Crystals that contain germanium: calculated band gap and effective electron mass

For 10 crystals that contain germanium we collect here the band gap and effective electron mass, obtained from calculations with GLLB-SC in GPAW. These calculations start from structures previously relaxed with PBEsol. It should be kept in mind that the mean atomic mass follows from the formula alone and is not a computed result.

| crystal | structure | band gap (eV) | electron mass (mₑ) | mean atomic mass (u) |
|---|---|---|---|---|
| Mg3SiGe2N6 | P31m | 1.8 | 0.24 | 28 |
| Si3Ge3N8 | R3 | 4.8 | 0.34 | 30 |
| Si3Ge3N8 | Pm | 5.2 | 0.37 | 30 |
| Ge2SiN4 | R3m | 3.7 | 0.38 | 33 |
| HfSi4GeN8 | P1 | 4.3 | 0.51 | 34 |
| Si3GeSn2N8 | R3m | 2.8 | 0.24 | 36 |
| ZrGeO4 | I4_1/a | 6.9 | 0.86 | 38 |
| Ge3N4 | I-43d | 3.3 | 0.23 | 39 |
| ZrGe2N4 | R3m | 2.0 | 0.17 | 42 |
| Ge2BiSbTe5 | Cm | 0.3 | 0.13 | 124 |

Crystals with a larger effective electron mass mostly show a larger band gap too, even if a few do not follow this pattern. The tendency breaks down for Ge2SiN4 and Si3Ge3N8 (R3): Ge2SiN4 has the larger effective electron mass of the two (0.38 mₑ against 0.34 mₑ), yet its band gap (3.7 eV) is smaller than that of Si3Ge3N8 (R3) (4.8 eV). The effective electron mass is largest for ZrGeO4 (0.86 mₑ) and smallest for Ge2BiSbTe5 (0.13 mₑ). Calculations of this kind do not tell us whether all of these crystals can be made, and some of them exist only on paper.